### Table of films that contain phosphorus with their computed ionisation energy, electron affinity and minimum direct gap

What you see in the table are the ionisation energy, electron affinity and minimum direct gap of 7 films that contain phosphorus, calculated with HSE06 using VASP. Before any of this, the structures had already been relaxed with PBE.

| crystal | crystal structure | film | ionisation energy (eV) | electron affinity (eV) | minimum direct gap (eV) |
|---|---|---|---|---|---|
| BP(110) | zinc blende | 8.0 Å | 6.18 | 4.8 | 2.03 |
| Al2AsP(11-20) | P3m1 | 11.9 Å | 5.94 | 3.6 | 2.37 |
| AlP(10-10) | wurtzite | 16.8 Å | 6.14 | 3.6 | 2.69 |
| Al4AsP3(11-20) | R3m | 3.9 Å | 6.44 | 3.5 | 3.02 |
| B2PN(11-20) | P3m1 | 8.7 Å | 5.15 | 3.4 | 1.81 |
| Al2PN(11-20) | P3m1 | 3.5 Å | 6.35 | 2.8 | 3.69 |
| K3P(0001) | P6_3/mmc | 5.1 Å | 2.32 | 1.7 | 0.76 |

As a rough pattern, crystals with a larger minimum direct gap also tend to have a higher ionisation energy, though not every pair follows it. Not every pair fits. For Al2AsP(11-20) the minimum direct gap is 2.37 eV and for BP(110) it is 2.03 eV, so Al2AsP(11-20) is ahead there. Its ionisation energy, however, is lower: 5.94 eV for Al2AsP(11-20), 6.18 eV for BP(110). Of all the crystals here, Al2PN(11-20) has the largest minimum direct gap, at 3.69 eV, and K3P(0001) has the smallest, at 0.76 eV. For the 4 crystals that contain aluminium, the minimum direct gap averages 2.94 eV, compared with 1.53 eV for the remaining ones.